Calculations with PBE in VASP supplied the net spin moment per atom and formation energy shown for the 20 crystals that contain lanthanum in this table.

```
crystal	structure	net moment per atom (μB)	formation energy (eV/atom)
La6Cr6P17	Fmm2	0.000	-0.68
LaTl4NiAu	Pnma	0.000	-0.17
La11In9Ni4	Cmmm	0.000	-0.51
LaFe4P12	Im-3	0.000	-0.64
LaIn4Ni	Cmcm	0.000	-0.40
LaMn12Fe	Fm-3c	0.000	0.12
La5Al3Ni2	Cmcm	0.000	-0.40
LaTiAl2O6	P4/mmm	0.100	-2.78
La2RuBiO6	R3	0.100	-2.13
La4NiPdO8	C2/m	0.109	-2.52
LaLuCrGa6	F-43m	0.205	-0.43
La2Mn3Cu9As7	Pm	0.220	-0.35
LaCrGe3	P6_3/mmc	0.260	-0.45
La2Mn13Fe4B2	C2/m	0.278	0.05
LaFe2SiB	Cmcm	0.416	-0.31
La11Mn4Ga4In5	Cmmm	0.470	-0.30
La3CrSiGe	Pnma	0.506	-0.45
La2Mn3Al9	Cmcm	0.529	-0.30
LaYFe2O6	P4/mmm	0.571	-2.29
LaGd3Pt4Bi4	P-43m	1.749	-1.02
```

The formation energy and the net spin moment per atom show no clear relation in this table.